The estimated Vickers hardness, bulk modulus, Poisson's ratio and minimum optical phonon frequency tabulated here were calculated for 7 crystals of space group Amm2. The calculations used PBEsol and were run in the unnamed plane-wave code.

| crystal | estimated Vickers hardness (GPa) | bulk modulus (GPa) | Poisson's ratio | min. optical phonon at Γ (cm⁻¹) |
|---|---|---|---|---|
| Ga4As3P | 6.9 | 73.05 | 0.242 | 59 |
| Al4SbAs3 | 5.5 | 66.25 | 0.269 | 52 |
| GaIn3SbAs3 | 3.9 | 52.59 | 0.290 | 27 |
| AlGa2InSb4 | 4.0 | 49.05 | 0.270 | 33 |
| AlInB2P4 | 9.6 | 107.93 | 0.254 | 57 |
| Al4Sb3As | 4.7 | 57.07 | 0.271 | 47 |
| Al2In2SbAs3 | 4.4 | 58.24 | 0.285 | 34 |

The minimum optical phonon frequency ranges from 27 cm⁻¹ for GaIn3SbAs3 up to 59 cm⁻¹ for Ga4As3P. On balance, a higher estimated Vickers hardness goes with a higher minimum optical phonon frequency in this set. AlInB2P4 and Ga4As3P illustrate an exception: the estimated Vickers hardness of AlInB2P4 (9.6 GPa) is higher than that of Ga4As3P (6.9 GPa), but the minimum optical phonon frequency of AlInB2P4 (57 cm⁻¹) is lower than that of Ga4As3P (59 cm⁻¹). If the table is divided according to whether the crystals contain indium, the 4 that do have a mean minimum optical phonon frequency of 38 cm⁻¹ and the rest 53 cm⁻¹.